**Results for crystals with the spinel structure: volume per atom and band gap**

We calculated the volume per atom and band gap of 12 crystals with the spinel structure with r2SCAN, using VASP 6.6.1, and collected the results in this table. The mean atomic mass isn't a calculated result. It follows directly from the formula.

```
crystal   volume per atom (Å³)  band gap (eV)  mean atomic mass (u)
NaTi2O4                  11.53           0.00                 26.10
Mg2GeO4                  10.00           4.05                 26.46
CaCo2O4                  10.72           1.68                 31.71
TiFe2O4                  10.78           0.00                 31.94
V2CoO4                   10.57           0.00                 32.12
CoNi2O4                   9.65           0.00                 34.33
Ni2CuS4                  15.42           0.00                 44.17
Sc2CdS4                  22.42           1.37                 47.22
Y2CdS4                   25.42           1.58                 59.78
Co2NiSe4                 16.92           0.00                 70.35
La2CdS4                  28.89           1.54                 74.07
Co2NiTe4                 20.91           0.00                 98.14
```

- On the whole, a larger volume per atom goes along with a higher mean atomic mass in this table.
- Not every pair fits. The volume per atom of NaTi2O4 is larger than that of CoNi2O4 (11.53 Å³ against 9.65 Å³), and still the mean atomic mass of NaTi2O4 is lower (26.10 u against 34.33 u).
- At 28.89 Å³, the volume per atom of La2CdS4 is the largest volume per atom here. The smallest volume per atom is that of CoNi2O4, at 9.65 Å³.
- Here the volume per atom rises steadily as one element moves down its group: Sc2CdS4 22.42 Å³, Y2CdS4 25.42 Å³, La2CdS4 28.89 Å³.
- For the 3 crystals that contain cadmium, the mean volume per atom comes to 25.58 Å³. The remaining crystals average 12.94 Å³.